Computed mean nearest-neighbour distance and surface energy for films with (010) faces

Here are the mean nearest-neighbour distance and surface energy I calculated for 15 films with (010) faces, using MACE-MPA-0 as implemented in MACE 0.3.16.

```
crystal,crystal structure,film,mean nearest-neighbour distance (Å),surface energy (J/m²)
TaFeP(010),Pnma,5.3 Å,2.3239,2.52
HfO2(010),P2_1/c,5.2 Å,1.9828,2.36
Si2GeN4(010),P2_1/m,4.5 Å,1.7010,2.26
Hf2CN(010),Pmmn,9.1 Å,2.2214,1.79
AlGa2N3(010),Imm2,4.8 Å,1.8574,1.66
VCrAs2(010),Pmc2_1,6.2 Å,2.3798,1.65
Y2ScGaN4(010),Cm,6.5 Å,2.0339,1.21
CeSi(010),Pnma,5.8 Å,2.7143,1.00
BaScSiGe(010),Amm2,4.3 Å,2.7703,0.95
Ag3O4(010),P2_1/c,9.2 Å,2.0344,0.74
SrCaSi(010),Pnma,7.3 Å,2.9698,0.67
Sr3P4(010),Fdd2,12.9 Å,2.5848,0.60
HfTiSe4(010),Pc,19.4 Å,2.5856,0.59
KCSN(010),Pbcm,13.1 Å,1.7380,0.20
SiCO4(010),Cc,7.8 Å,1.4153,-0.06
```

As far as this table goes, the surface energy shows no clear dependence on the mean nearest-neighbour distance.